This brief covers 10 crystals of space group I4/mmm that contain selenium. Their formation energy, density and mean nearest-neighbour distance, as listed in the table, were calculated with PBE in Quantum ESPRESSO. Mean atomic mass is included as a quantity fixed by the formula, independent of the calculations.

```
crystal   formation energy (eV/atom)  mean atomic mass (u)  density (g/cm³)  mean nearest-neighbour distance (Å)
V2Se5                         -0.203                  71.0            3.396                               2.3310
Ge3SeS2                       -0.204                  60.2            4.759                               2.6929
Ge2SnSe3                      -0.266                  83.5            5.656                               2.7885
Sn4PbSe5                      -0.459                 107.7            6.349                               3.0133
SnPb4Se5                      -0.541                 134.2            7.542                               3.0684
Pb3SeS2                       -0.554                 127.4            7.543                               2.9931
BaAu2Se2                      -0.663                 137.8            9.181                               2.9333
BaCu2Se2                      -0.855                  84.5            6.411                               2.7000
Bi2SeO2                       -0.954                 105.8            9.153                               2.5412
Sc2SeO2                       -2.872                  40.2            4.444                               2.2949
```

Mean atomic mass and mean nearest-neighbour distance broadly go together in this set, with a higher mean atomic mass usually matched by a larger mean nearest-neighbour distance. BaAu2Se2 and Sn4PbSe5 run against this tendency. The mean atomic mass of BaAu2Se2 is higher (137.8 u against 107.7 u), yet its mean nearest-neighbour distance is smaller (2.9333 Å against 3.0133 Å). A further exception concerns Bi2SeO2 and Ge2SnSe3. Bi2SeO2 has the higher mean atomic mass (105.8 u against 83.5 u), yet its mean nearest-neighbour distance (2.5412 Å) is smaller than that of Ge2SnSe3 (2.7885 Å). The largest mean nearest-neighbour distance in the table belongs to SnPb4Se5 (3.0684 Å). The smallest belongs to Sc2SeO2 (2.2949 Å).